**Mean nearest-neighbour distance and band gap across crystals that contain oxygen**

The table lists mean nearest-neighbour distance and band gap for 15 crystals that contain oxygen. All values were calculated with PBE in ABINIT 10.8.3.

<table>
<tr><th>crystal</th><th>structure</th><th>mean nearest-neighbour distance (Å)</th><th>band gap (eV)</th></tr>
<tr><td>SiO2</td><td>P3_221</td><td>1.624</td><td>5.73</td></tr>
<tr><td>SiO2</td><td>P4_12_12</td><td>1.623</td><td>5.56</td></tr>
<tr><td>SiO2</td><td>P6_222</td><td>1.621</td><td>5.53</td></tr>
<tr><td>Al3GaO6</td><td>R3</td><td>1.885</td><td>4.52</td></tr>
<tr><td>Na4WMoO8</td><td>F-43m</td><td>1.972</td><td>4.45</td></tr>
<tr><td>Sc3AlO6</td><td>R3</td><td>1.989</td><td>4.39</td></tr>
<tr><td>Sc2O3</td><td>R3m</td><td>2.065</td><td>2.98</td></tr>
<tr><td>NaTaO3</td><td>cubic perovskite</td><td>2.150</td><td>2.35</td></tr>
<tr><td>PbZrO3</td><td>cubic perovskite</td><td>2.268</td><td>2.32</td></tr>
<tr><td>CaTi2PbO6</td><td>I4mm</td><td>1.975</td><td>2.15</td></tr>
<tr><td>MgZnO2</td><td>P4/mmm</td><td>2.144</td><td>1.44</td></tr>
<tr><td>ZnSnO3</td><td>R-3</td><td>2.054</td><td>1.33</td></tr>
<tr><td>KTaSO2</td><td>P4/mmm</td><td>2.278</td><td>0.85</td></tr>
<tr><td>AgSbO3</td><td>R-3c</td><td>2.101</td><td>0.00</td></tr>
<tr><td>Nb2CO</td><td>P3m1</td><td>2.026</td><td>0.00</td></tr>
</table>

There is a tendency here. A larger band gap mostly means a smaller mean nearest-neighbour distance. Compare PbZrO3 with Nb2CO. PbZrO3 has the larger band gap: 2.32 eV against 0.00 eV. Its mean nearest-neighbour distance is larger, though: 2.268 Å against 2.026 Å. Consider the 3 crystals that contain silicon. On average their band gap is 5.61 eV. The remaining crystals average 2.23 eV. Keep in mind that some of these crystals exist only on paper. The calculations do not show which ones can be made.